**Calculated band gap and effective electron mass for crystals that contain strontium**

Below you find the band gap and effective electron mass for 17 crystals that contain strontium. The numbers are calculated values. We used PBE in SIESTA. We did not relax the structures with the same method. That step was done with PBEsol.

\begin{tabular}{lrr}
\hline
crystal & band gap (eV) & electron mass (mₑ) \\
\hline
SrTi2PbO6 (I-42m) & 1.9 & 0.617 \\
Sr3CaTi2Pb2O12 (P-4) & 1.7 & 0.397 \\
SrSc2ZrO6 (R32) & 3.2 & 0.713 \\
Sr3ScNbO7 (I4mm) & 0.4 & 0.426 \\
Ba3SrZr2Hf2O12 (I4mm) & 3.3 & 0.488 \\
BaSrZr2O6 (P4/mmm) & 3.2 & 0.482 \\
SrCa3Ti2Pb2O12 (P-4) & 1.7 & 0.404 \\
Sr3Ti2SnO9 (P4/mmm) & 1.9 & 0.608 \\
SrHfAl2O6 (P4/mmm) & 2.2 & 0.559 \\
BaSrHf2O6 (I-42m) & 3.9 & 0.628 \\
Sr2HfTiO6 (Pmm2) & 2.4 & 1.645 \\
SrHfGa2O6 (Imm2) & 3.1 & 0.487 \\
BaSrZrTiO6 (F-43m) & 2.4 & 0.579 \\
Ba2Sr2ZrHf3O12 (P4mm) & 3.5 & 0.475 \\
SrZrO3 (cubic perovskite) & 3.3 & 0.487 \\
Sr2ZrTiO6 (P4/mmm) & 1.8 & 0.649 \\
Sr2TiSnO6 (Pmm2) & 2.2 & 1.045 \\
\hline
\end{tabular}

Of all crystals here, Sr2HfTiO6 has the largest effective electron mass: 1.645 mₑ. Sr3CaTi2Pb2O12 has the smallest effective electron mass: 0.397 mₑ. In this table, the band gap and the effective electron mass show no clear relation.